Calculated change in volume per atom, distance to the site's neighbours and density of states near the Fermi level of point defects in crystals that contain rhenium

The table lists the calculated change in volume per atom, distance to the site's neighbours and density of states near the Fermi level of 12 point defects in crystals that contain rhenium, obtained at the PBEsol level with GPAW 26.7.0.

```
crystal    crystal structure                      defect  change in volume (%)  mean distance to neighbours (Å)  DOS within 0.4 eV of the Fermi level (states/eV per atom)
Re2C                P6_3/mmc                      25% Ag                  4.89                             2.36                                                        0.5
ReB2                P6_3/mmc                     6.25% P                  3.02                             1.98                                                        0.2
ReMoTe2S2               Imm2   I-doped, cell of 24 atoms                  1.87                             2.63                                                        0.4
Re4As6S3                 R3m  Nb-doped, cell of 26 atoms                  1.57                             2.63                                                        0.3
ReSi                   P2_13  Cd-doped, cell of 32 atoms                  1.19                             2.79                                                        0.6
RuRe                    P3m1                      20% Pt                  1.17                             2.75                                                        0.8
ReTe2                   Pa-3                    12.5% Bi                  1.10                             2.91                                                        0.9
NbReSi                 P-62m                    16.7% Hf                  1.03                             2.81                                                        0.5
ReWO6                 P4/mbm  Ta-doped, cell of 32 atoms                  0.64                             1.96                                                        0.1
Re7B3                 P6_3mc                     7.14% W                  0.47                             2.28                                                        0.5
Be4GaRe                F-43m  Al-doped, cell of 24 atoms                 −0.25                             2.59                                                        0.5
ReW                     Cmmm                      25% Mn                 −2.85                             2.67                                                        0.8
```

The distance to the site's neighbours ranged from 1.96 Å for Ta-doped ReWO6 to 2.91 Å for ReTe2 with 12.5% Bi. Where the density of states near the Fermi level was higher, the distance to the site's neighbours was usually larger too. The tendency did not hold for Re7B3 with 7.14% W and Nb-doped Re4As6S3. Although Re7B3 with 7.14% W had the higher density of states near the Fermi level, 0.5 states/eV per atom against 0.3 states/eV per atom, its distance to the site's neighbours was smaller (2.28 Å against 2.63 Å).